# Results for crystals of space group P-3m1: shear modulus and longitudinal speed of sound

This section reports shear modulus and longitudinal speed of sound of 13 crystals of space group P-3m1, computed with PET-OMat-S in UPET 0.3.1.

```
crystal      shear modulus (GPa)  longitudinal speed of sound (km/s)
SrAg2Se2                    14.2                                3.35
TiCrN2                     137.2                                8.42
TiCrAlC                    108.9                                7.90
AuSn2Sb                      6.6                                2.38
Zr4Al2CN                    82.5                                6.56
HfTa5C6                    184.1                                6.23
NaLi2LaP2                   41.1                                5.52
ZrV2N3                     114.4                                7.67
Ni3CuAu2Sn6                 37.0                                3.85
NiAg                        36.5                                4.24
Al3Fe2Ni                   111.2                                7.35
Mg2CdBi2                     5.2                                2.63
MgPb2Te2Se                  21.3                                3.18
```

TiCrN2 has the highest longitudinal speed of sound in this set (8.42 km/s). The lowest value is that of AuSn2Sb (2.38 km/s). Crystals with a higher longitudinal speed of sound tend to have a higher shear modulus as well, though not in every case. The tendency does not hold for TiCrAlC compared with HfTa5C6. With a higher longitudinal speed of sound (7.90 km/s, against 6.23 km/s for HfTa5C6), TiCrAlC has a lower shear modulus, 108.9 GPa against 184.1 GPa. Averaged over the 3 crystals that contain nitrogen, the longitudinal speed of sound is 7.55 km/s, against 4.66 km/s for the remaining crystals.